# The minimum direct gap, ionisation energy and electron affinity of films that contain phosphorus

Here are 9 films that contain phosphorus with their minimum direct gap, ionisation energy and electron affinity. None of these numbers were measured. They come from HSE06 calculations run in VASP 6.6.1. The atom positions and cell shapes come from an earlier relaxation with PBEsol.

```
crystal,crystal structure,film,minimum direct gap (eV),ionisation energy (eV),electron affinity (eV)
In3SbAsP(100),Imm2,10.9 Å,1.191,5.03,3.8
Li3P(10-10),P6_3/mmc,10.9 Å,0.873,4.10,3.2
In3As2P(11-20),P3m1,6.4 Å,1.400,5.39,4.4
Ga2SbP(110),–,"8 Å, Sb at the surface",1.058,4.42,3.7
AlP(11-20),wurtzite,7.7 Å,2.611,6.36,3.8
Al3AsP2(11-20),P3m1,3.9 Å,3.033,6.38,3.5
GaIn4As4P(100),I-4m2,8.4 Å,1.613,5.32,3.7
AlGaPN(11-20),P3m1,5.2 Å,2.492,5.85,3.7
In4AsP3(11-20),–,"10 Å, As at the surface",1.737,5.51,3.9
```

The minimum direct gap ranges from 0.873 eV for Li3P(10-10) up to 3.033 eV for Al3AsP2(11-20). Crystals with a larger minimum direct gap mostly have a higher ionisation energy as well. The rule is not strict, though.

The tendency does not hold for GaIn4As4P(100) and In3As2P(11-20). With 1.613 eV against 1.400 eV, GaIn4As4P(100) has the larger minimum direct gap, but with 5.32 eV against 5.39 eV, its ionisation energy is lower. Group the crystals by whether they contain aluminium. The 3 that do have a mean minimum direct gap of 2.712 eV. The others have 1.312 eV.